The minimum direct gaps below were calculated for 9 crystals that contain titanium with PBE, using FLEUR. All crystal structures had been relaxed with another method, LDA, before these runs. Unlike the other columns, the mean atomic mass is taken from the formula.

| crystal | structure | mean atomic mass (u) | minimum direct gap (eV) |
|---|---|---|---|
| TiO2 | Fd-3m | 27 | 3.4 |
| Hf3TiO8 | P-4m2 | 59 | 2.4 |
| TiPb2O4 | I4/mmm | 75 | 1.4 |
| LiLaTi4Pb2O12 | I4/mmm | 47 | 2.1 |
| MgTiO3 | P4mm | 24 | 3.3 |
| TiSiO4 | Cmmm | 23 | 1.1 |
| Ba2ZrTiO6 | Fm-3m | 51 | 2.5 |
| ZrTi3O8 | Cmmm | 30 | 2.2 |
| BaTiO3 | R3m | 47 | 2.4 |

TiO2 has the largest minimum direct gap in the table, 3.4 eV, and TiSiO4 the smallest minimum direct gap, 1.1 eV. Across these crystals, minimum direct gap and mean atomic mass do not follow each other in any clear way.